I used the unnamed code with PBEsol to calculate the shear modulus, longitudinal speed of sound and formation energy of 12 crystals of space group Pm-3m. The table collects the results.

| crystal | shear modulus (GPa) | longitudinal speed of sound (km/s) | formation energy (eV/atom) |
|---|---|---|---|
| La3ScO | 33.50 | 4.14 | -1.1751 |
| La3MgO | 34.24 | 4.25 | -1.2383 |
| Ta3AlC | 17.04 | 4.40 | -0.1433 |
| Th3ScAs4 | 50.04 | 4.45 | -1.3244 |
| Cd4S3O | 39.22 | 4.73 | -0.5680 |
| Y3InO | 52.94 | 5.05 | -1.5353 |
| ThSc3As4 | 54.18 | 5.16 | -1.3220 |
| Y3GaO | 54.03 | 5.31 | -1.5062 |
| Mg3InC | 42.17 | 5.69 | 0.1331 |
| Y3AlO | 56.13 | 5.75 | -1.4519 |
| Hf3CdN4 | 149.72 | 6.04 | -1.2923 |
| Ti4CN3 | 220.08 | 10.43 | -1.7044 |

Where the longitudinal speed of sound is higher, the shear modulus tends to be higher too. I note Mg3InC and Y3InO as one departure from the rule. The longitudinal speed of sound of Mg3InC (5.69 km/s) is higher than that of Y3InO (5.05 km/s), and still its shear modulus, 42.17 GPa, is lower than 52.94 GPa. The shear modulus of Ti4CN3, 220.08 GPa, is the highest in the table, and that of Ta3AlC, 17.04 GPa, is the lowest. In the series Y3AlO 56.13 GPa, Y3GaO 54.03 GPa, Y3InO 52.94 GPa, only one element changes, and the shear modulus decreases at every step.